For 10 films with (110) faces, the surface energy and mean nearest-neighbour distance were computed with r2SCAN, using the unnamed code. The results are given in the table.

```
crystal        crystal structure    film  surface energy (J/m²)  mean nearest-neighbour distance (Å)
La2GaIn(110)              P4/mmm  10.7 Å                   0.86                                3.277
YInN2(110)                P4/mmm   7.2 Å                   0.99                                2.333
ScInPdPt(110)              F-43m   9.2 Å                   1.22                                2.728
LaAs(110)              rock salt   6.6 Å                   1.31                                3.040
CeS(110)               rock salt   4.0 Å                   1.34                                2.750
HfO2(110)               P4_2/mnm  10.4 Å                   1.37                                2.017
NiSi2(110)              fluorite   3.8 Å                   1.37                                2.285
TaCrO4(110)               I4_1md   9.3 Å                   1.44                                1.901
ZrCoBi(110)         half-Heusler   6.6 Å                   1.60                                2.577
NiMoO4(110)                 Cmcm  14.1 Å                   2.27                                1.794
```

- The mean nearest-neighbour distance ranges from 1.794 Å for NiMoO4(110) to 3.277 Å for La2GaIn(110).
- Crystals with a larger mean nearest-neighbour distance mostly have a lower surface energy, though this is a tendency and not a strict rule.
- Compare CeS(110) with YInN2(110). Although CeS(110) has the larger mean nearest-neighbour distance (2.750 Å versus 2.333 Å), its surface energy of 1.34 J/m² is higher than the 0.99 J/m² of YInN2(110).